# Calculated minimum direct gap and surface energy for films that contain tellurium

The minimum direct gap and surface energy of 9 films that contain tellurium, calculated at the PBEsol level with VASP, are listed in the table.

| crystal | crystal structure | film | minimum direct gap (eV) | surface energy (J/m²) |
|---|---|---|---|---|
| LiTeH(110) | Pmc2_1 | 7.4 Å | 2.648 | 0.158 |
| Zn5Te3Se2(11-20) | R3m | 4.2 Å | 2.381 | 0.269 |
| BaAl2Te4(100) | I422 | 8.5 Å | 2.056 | 0.217 |
| MgZn2Te3(11-20) | P3m1 | 8.7 Å | 2.005 | 0.316 |
| Zn4CdTe5(11-20) | R3m | 8.7 Å | 1.707 | 0.295 |
| MgZn2Hg2Te5(100) | I-4m2 | 4.5 Å | 1.477 | 0.221 |
| In2CuAgTe2Se2(100) | C2 | 12.2 Å | 0.691 | 0.548 |
| Ge2TeS(11-20) | R3m | 10.0 Å | 0.637 | 0.344 |
| SnPb4Te4Se(11-20) | R3m | 6.8 Å | 0.510 | 0.451 |

In most cases, the minimum direct gap is smaller where the surface energy is higher. This tendency is not followed by MgZn2Te3(11-20) and MgZn2Hg2Te5(100). Although the surface energy of MgZn2Te3(11-20) is higher (0.316 J/m² against 0.221 J/m²), its minimum direct gap of 2.005 eV is larger than the 1.477 eV of MgZn2Hg2Te5(100). The 3 crystals that contain selenium show a mean surface energy of 0.423 J/m², compared with 0.259 J/m² for the remaining ones.